Mean nearest-neighbour distance and density of states near the Fermi level, calculated for crystals of space group Pmma

Below are 10 crystals of space group Pmma with their mean nearest-neighbour distance and density of states near the Fermi level. All values were calculated with r2SCAN using VASP.

| crystal | mean nearest-neighbour distance (Å) | DOS within 0.2 eV of the Fermi level (states/eV per atom) |
|---|---|---|
| Si3C | 1.9985 | 0.071 |
| Si3Sn | 2.4202 | 0.090 |
| HfNi2Si | 2.4260 | 0.497 |
| Pt2SiGe | 2.4651 | 0.169 |
| TiPtSi2 | 2.5262 | 0.455 |
| ZrPtSi2 | 2.5506 | 0.474 |
| AgW | 2.6903 | 0.657 |
| TiPd | 2.7262 | 1.035 |
| NbIr | 2.7616 | 0.902 |
| NbCd | 2.8144 | 0.725 |

Values of mean nearest-neighbour distance range from 1.9985 Å for Si3C to 2.8144 Å for NbCd. Where the mean nearest-neighbour distance is larger, the density of states near the Fermi level is mostly higher too. For TiPtSi2 and HfNi2Si the order is different: TiPtSi2 has the larger mean nearest-neighbour distance (2.5262 Å versus 2.4260 Å), while its density of states near the Fermi level (0.455 states/eV per atom) is lower than that of HfNi2Si (0.497 states/eV per atom). NbCd relative to TiPd is a further case. Its mean nearest-neighbour distance is larger (2.8144 Å and 2.7262 Å respectively), whereas its density of states near the Fermi level is lower (0.725 states/eV per atom and 1.035 states/eV per atom respectively).